Results for crystals that contain aluminium: band gaps

The table lists band gaps for 6 crystals that contain aluminium, calculated with PBEsol in FLEUR MaX-R8.1. The geometries are those relaxed beforehand with HSE06. The calculations do not produce the mean atomic mass. The formula determines it.

```json
[
  {"crystal": "AlCuO2 (R-3m)", "mean atomic mass (u)": 30.6, "band gap (eV)": 1.896},
  {"crystal": "Sr2TaAlO6 (Fm-3m)", "mean atomic mass (u)": 47.9, "band gap (eV)": 3.673},
  {"crystal": "AlAgSe2 (R-3m)", "mean atomic mass (u)": 73.2, "band gap (eV)": 0.831},
  {"crystal": "AlCd2AgTe4 (I-42m)", "mean atomic mass (u)": 108.8, "band gap (eV)": 0.794},
  {"crystal": "Al3GaP4 (Amm2)", "mean atomic mass (u)": 34.3, "band gap (eV)": 1.458},
  {"crystal": "AlCuSe2 (I-42d)", "mean atomic mass (u)": 62.1, "band gap (eV)": 0.894}
]
```

The band gap is largest for Sr2TaAlO6, at 3.673 eV, and smallest for AlCd2AgTe4, at 0.794 eV. As a rule, where the mean atomic mass is higher, the band gap is smaller. Not every pair follows the rule. The mean atomic mass of Sr2TaAlO6 is higher than that of AlCuO2, 47.9 u against 30.6 u, yet its band gap, 3.673 eV, is larger than that of AlCuO2, 1.896 eV.